We calculated the maximum zone-centre phonon frequency without LO shift, effective electron mass and mean nearest-neighbour distance of 9 crystals of four elements. The method was revPBE+D3(BJ). The calculations ran in CP2K 2026.2.

<table>
<tr><th>crystal</th><th>structure</th><th>max. phonon at Γ, no LO shift (cm⁻¹)</th><th>electron mass (mₑ)</th><th>mean nearest-neighbour distance (Å)</th></tr>
<tr><td>CdPbTeSe</td><td>P3m1</td><td>176.4</td><td>0.35</td><td>2.801</td></tr>
<tr><td>Zn2Cd3SeS4</td><td>R3m</td><td>331.7</td><td>0.13</td><td>2.441</td></tr>
<tr><td>SnPbSbP</td><td>R3m</td><td>356.2</td><td>0.36</td><td>2.644</td></tr>
<tr><td>SnPbAsP</td><td>R3m</td><td>365.0</td><td>0.37</td><td>2.591</td></tr>
<tr><td>Al3In2As3P2</td><td>Imm2</td><td>424.0</td><td>0.12</td><td>2.439</td></tr>
<tr><td>Ag5PS4I2</td><td>Amm2</td><td>517.2</td><td>0.20</td><td>2.377</td></tr>
<tr><td>Al3B2As3P2</td><td>Imm2</td><td>652.6</td><td>0.36</td><td>2.201</td></tr>
<tr><td>AlGaIn2O6</td><td>P-6m2</td><td>730.2</td><td>0.23</td><td>1.973</td></tr>
<tr><td>SiGeSn2O8</td><td>P2/m</td><td>840.1</td><td>0.20</td><td>1.893</td></tr>
</table>

Crystals with a larger mean nearest-neighbour distance mostly have a lower maximum zone-centre phonon frequency without LO shift. An exception is SnPbSbP. Its mean nearest-neighbour distance of 2.644 Å is larger than the 2.441 Å of Zn2Cd3SeS4. Its maximum zone-centre phonon frequency without LO shift of 356.2 cm⁻¹ is higher than the 331.7 cm⁻¹ of Zn2Cd3SeS4. No crystal in the table has a mean nearest-neighbour distance above that of CdPbTeSe, which is 2.801 Å. No crystal has one below that of SiGeSn2O8, which is 1.893 Å.